### Crystals of three elements: mean nearest-neighbour distance, formation energy and density

We calculate the mean nearest-neighbour distance, formation energy and density of 7 crystals of three elements with SevenNet-0, using SevenNet 0.13.0, and collect the results in the table below. Unlike the other values, the mean atomic mass follows directly from the formula.

| crystal | structure | mean nearest-neighbour distance (Å) | formation energy (eV/atom) | density (g/cm³) | mean atomic mass (u) |
|---|---|---|---|---|---|
| Ba4ZrO6 | R-3c | 2.3944 | −2.85 | 5.8 | 67 |
| AlPO4 | P6_422 | 1.5696 | −2.69 | 2.3 | 20 |
| Ca3GeO | Imma | 2.5299 | −1.60 | 3.2 | 42 |
| ZrSi3O8 | P2/m | 1.8245 | −2.69 | 4.6 | 25 |
| Ga6AsP5 | P-4m2 | 2.3927 | −0.41 | 4.2 | 54 |
| Hf4Se3S5 | Cm | 2.5806 | −1.49 | 6.3 | 93 |
| ZrSiC2 | P3m1 | 1.9813 | −0.12 | 4.5 | 36 |

Of all crystals in the table, ZrSiC2 has the highest formation energy (−0.12 eV/atom) and Ba4ZrO6 the lowest (−2.85 eV/atom). In this table, formation energy and mean nearest-neighbour distance show no clear relation. Averaging the formation energy gives −2.46 eV/atom over the 4 crystals that contain oxygen and −0.67 eV/atom over the others.